Crystals of space group R3m: calculated mean nearest-neighbour distance and density

I calculated the mean nearest-neighbour distance and density of 8 crystals of space group R3m with PET-OMAD-S in UPET 0.3.1 and list the results in the table below. Unlike the other columns, the mean atomic mass requires no calculation and is derived from the formula alone.

| crystal | mean nearest-neighbour distance (Å) | density (g/cm³) | mean atomic mass (u) |
|---|---|---|---|
| K2Ba3Ca3 | 4.02 | 2.4 | 76.30 |
| CaInAs | 2.83 | 4.8 | 76.61 |
| AlInBi2 | 2.79 | 6.7 | 139.94 |
| Mg4Te3Se | 2.70 | 3.7 | 69.87 |
| Ga3InSb3As | 2.58 | 5.6 | 95.52 |
| AlGa3SbAsP2 | 2.40 | 4.5 | 61.85 |
| Ti3Nb2CN4 | 2.13 | 6.7 | 39.75 |
| NaIO3 | 2.00 | 4.0 | 39.58 |

In terms of mean nearest-neighbour distance, K2Ba3Ca3 (4.02 Å) and NaIO3 (2.00 Å) mark the two ends of the set. As a rule, though not without exceptions, the crystals with a higher mean atomic mass are also those whose mean nearest-neighbour distance is larger. An exception is found for AlInBi2 and K2Ba3Ca3: the mean atomic mass of AlInBi2 is higher (139.94 u against 76.30 u), yet its mean nearest-neighbour distance is smaller (2.79 Å against 4.02 Å). For K2Ba3Ca3 and CaInAs, the mean nearest-neighbour distances (4.02 Å and 2.83 Å) differ clearly, although the mean atomic masses (76.30 u and 76.61 u) are nearly the same.